For 9 crystals that contain magnesium, the following table gives the band gaps as calculated with PBEsol in GPAW 26.7.0. The mean atomic mass in the table is not a result of the calculations but follows from the formula. Measured band gaps are usually larger than those that PBEsol gives.

| crystal | mean atomic mass (u) | band gap (eV) |
|---|---|---|
| MgGaAu2 (P6_3/mmc) | 122 | 0.00 |
| Mg3Bi2 (P-3m1) | 98 | 0.00 |
| Mg2AgPt (P4/mmm) | 88 | 0.00 |
| Mg2HgSe3 (Imm2) | 81 | 1.20 |
| Mg2SbBr (P-6m2) | 63 | 0.20 |
| Mg3ZrHf2O9 (P4/mmm) | 44 | 0.77 |
| MgAl (Imma) | 26 | 0.00 |
| MgSiO3 (Cmcm) | 20 | 4.86 |
| Mg2SiH2O5 (Imm2) | 16 | 4.31 |

The table shows a general tendency for the band gap to decrease as the mean atomic mass increases, although not in every case. The tendency does not hold for Mg2HgSe3 and MgAl. With 81 u against 26 u, Mg2HgSe3 has the higher mean atomic mass, yet its band gap is larger: 1.20 eV against 0.00 eV. Of the crystals in the table, 3 contain oxygen. Their mean band gap is 3.31 eV, that of the others 0.23 eV.